Calculations with PBEsol in the unnamed code gave the density, mean nearest-neighbour distance, maximum atomic spin moment and formation energy of 12 crystals that contain chromium, which are listed in the table.

| crystal | structure | density (g/cm³) | mean nearest-neighbour distance (Å) | max. spin moment of an atom (μB) | formation energy (eV/atom) |
|---|---|---|---|---|---|
| Ti3Cr3Al2C4 | P-3m1 | 5.0 | 2.1192 | 0.16 | -0.504 |
| TaCrC2 | P4/mmm | 10.7 | 2.1455 | 1.75 | -0.208 |
| TiCrO3 | R3c | 5.1 | 1.9590 | 1.93 | -2.477 |
| HfCrCN | P4/mmm | 10.3 | 2.1657 | 1.98 | -0.749 |
| ThCr2Si2 | I4/mmm | 7.8 | 2.5611 | 1.99 | -0.463 |
| Ta5Cr5N12 | P321 | 10.3 | 2.0355 | 2.03 | -0.875 |
| CrPtO2 | C2/m | 10.8 | 1.9656 | 2.16 | -1.367 |
| Cr3CoAs4 | P2/m | 7.2 | 2.4274 | 2.20 | -0.153 |
| Cr2NiO4 | spinel | 5.4 | 1.9491 | 2.22 | -1.615 |
| CrBiO3 | R32 | 8.1 | 2.0681 | 2.38 | -1.427 |
| Cr2Pd5Pt | I4/mmm | 12.2 | 2.7126 | 2.71 | -0.089 |
| CrAu7 | Fm-3m | 17.7 | 2.8738 | 3.68 | 0.058 |

A larger mean nearest-neighbour distance tended to go with a higher formation energy in this table. TiCrO3 and Cr2NiO4 did not fit this. The mean nearest-neighbour distance of TiCrO3 was larger (1.9590 Å against 1.9491 Å), but its formation energy, -2.477 eV/atom, was lower than the -1.615 eV/atom of Cr2NiO4.